## Computed Poisson's ratio and mean nearest-neighbour distance of selected elemental crystals

For 11 elemental crystals, the Poisson's ratio and mean nearest-neighbour distance were calculated with rev-vdW-DF2 using VASP 6.6.1. The results are given in the table.

\begin{tabular}{lrrr}
\hline
crystal & structure & Poisson's ratio & mean nearest-neighbour distance (Å) \\
\hline
C & R-3m & 0.2059 & 1.4235 \\
Be & hcp & 0.0571 & 2.2090 \\
Sn & diamond & 0.2735 & 2.8624 \\
Au & fcc & 0.4362 & 2.9149 \\
Ni & fcc & 0.2980 & 2.4686 \\
Ru & fcc & 0.2586 & 2.6769 \\
Ag & fcc & 0.3656 & 2.8966 \\
C & diamond & 0.0762 & 1.5452 \\
Mn & bcc & 0.4052 & 2.4005 \\
P & R-3m & 0.1670 & 2.3166 \\
As & R-3m & 0.2172 & 2.5583 \\
\hline
\end{tabular}

Among the listed crystals, the Poisson's ratio is highest for Au (0.4362) and lowest for Be (0.0571). The Poisson's ratio tends to increase with the mean nearest-neighbour distance: crystals whose mean nearest-neighbour distance is larger mostly have a higher Poisson's ratio.

Compared with Mn, Sn has a larger mean nearest-neighbour distance (2.8624 Å against 2.4005 Å) and nevertheless a lower Poisson's ratio (0.2735 against 0.4052). Be and C (R-3m) also depart from the trend. Be has the larger mean nearest-neighbour distance (2.2090 Å against 1.4235 Å) but the lower Poisson's ratio (0.0571 against 0.2059). Sn and Au have nearly the same mean nearest-neighbour distance (2.8624 Å and 2.9149 Å) but clearly different values of Poisson's ratio (0.2735 and 0.4362).